### Computed formation energy, density and volume per atom of crystals of four elements

Calculations with MACE-MPA-0 in MACE 0.3.16 yield the formation energy, density and volume per atom for 11 crystals of four elements. These values make up the table. The column of mean atomic masses is taken from the formulas rather than computed.

```
crystal       structure  formation energy (eV/atom)  mean atomic mass (u)  density (g/cm³)  volume per atom (Å³)
Li2CdSiO4          Pmm2                       -2.01                 27.30            4.704                   9.6
HfTiGe2O8            Cm                       -2.57                 41.63            5.793                  11.9
SiGeSn6O16         Pmmm                       -1.88                 44.54            6.373                  11.6
La2TiRuO6        P4/mmm                       -2.76                 52.28            6.902                  12.6
SrSn2PbO6          I4mm                       -1.93                 62.82            7.390                  14.1
AlGa7Sb2As6          Pm                       -0.29                 75.51            4.973                  25.2
Zr2Ta3C2N3         I4mm                       -1.07                 79.13           11.384                  11.5
Ba10Al10InSn       Pmm2                       -0.32                 85.30            4.334                  32.7
Cs2SnPbBr6       P4/mmm                       -1.42                107.12            4.210                  42.2
FePb2TeSe2         P3m1                       -0.25                125.96            7.851                  26.6
BaReBiSb         I4/mmm                       -0.01                163.57            9.139                  29.7
```

The volume per atom broadly follows the mean atomic mass. One exception is Zr2Ta3C2N3. Its mean atomic mass of 79.13 u exceeds the 52.28 u of La2TiRuO6, but its volume per atom (11.5 Å³) is smaller than that of La2TiRuO6 (12.6 Å³).